# Table of net spin moment per atom and volume per atom for crystals of space group I4/mmm

The table lists the net spin moment per atom and volume per atom of 11 crystals of space group I4/mmm, calculated with PBEsol in the unnamed code. The column with the mean atomic mass follows from the formula alone.

| crystal | net moment per atom (μB) | volume per atom (Å³) | mean atomic mass (u) |
|---|---|---|---|
| Fe | 0.00 | 10.169 | 56 |
| BaMn2Si2 | 0.00 | 19.346 | 61 |
| CePd2Si2 | 0.06 | 17.060 | 82 |
| Ba2NiCu2Se2O2 | 0.06 | 17.563 | 72 |
| NbRu2N3 | 0.12 | 9.893 | 56 |
| Nb4CrN5 | 0.27 | 10.188 | 49 |
| Ba2MnCu2Se2O2 | 0.47 | 17.881 | 72 |
| Ni2Pt | 0.53 | 12.089 | 104 |
| Fe2Si | 0.75 | 10.383 | 47 |
| RbFe2Bi2 | 0.89 | 24.365 | 123 |
| Mn2CoNi12Pt | 0.98 | 10.969 | 67 |

The volume per atom ranges from 9.893 Å³ for NbRu2N3 to 24.365 Å³ for RbFe2Bi2. Crystals with a higher mean atomic mass mostly have a larger volume per atom as well. Ni2Pt does not follow this tendency: its mean atomic mass is higher than that of BaMn2Si2 (104 u compared with 61 u), yet its volume per atom is smaller (12.089 Å³ compared with 19.346 Å³). The mean volume per atom is 18.263 Å³ for the 3 crystals that contain barium and 13.139 Å³ for all others.